The table below lists Poisson's ratio, density, volume per atom and Debye temperature for 14 crystals of four elements, all calculated with MACE-MPA-0 in MACE 0.3.16.

```
crystal,structure,Poisson's ratio,density (g/cm³),volume per atom (Å³),elastic Debye temperature (K)
Ba2ScNbSe6,Fm-3m,0.360,5.233,28.1,184
Mg4HgSe2S3,R3m,0.359,3.584,25.6,236
Cd2Sn4Se3S3,P2/m,0.349,5.690,25.1,205
Al2Cu2SeS3,C2,0.324,3.767,19.6,346
SnSbClO2,Cmcm,0.343,5.531,18.5,229
Ca2Zn2CdO5,R3m,0.398,4.296,15.6,283
Sr2ZrSnO6,C2/m,0.279,5.692,14.0,501
SrCaRh3O8,R3m,0.360,5.262,13.7,351
SrSc2SnO6,R3,0.299,4.871,13.4,500
ZrHf2SnO8,Immm,0.297,7.459,12.9,498
HfCo6Si3Ge3,P-6m2,0.279,8.424,12.6,498
ZnCdSb2O7,Imma,0.267,6.465,12.5,507
YMg2PO6,Cc,0.336,3.729,11.8,469
AlGa3In4O12,R3,0.313,6.480,11.4,505
```

For ZnCdSb2O7 the Poisson's ratio is 0.267, the lowest in the set, whereas Ca2Zn2CdO5 reaches 0.398, the highest. Crystals with a higher Poisson's ratio mostly have a lower Debye temperature, though not in every case. Not every crystal follows the trend. For SrCaRh3O8 the Poisson's ratio is 0.360, higher than the 0.343 of SnSbClO2, and still its Debye temperature (351 K) is higher than that of SnSbClO2 (229 K).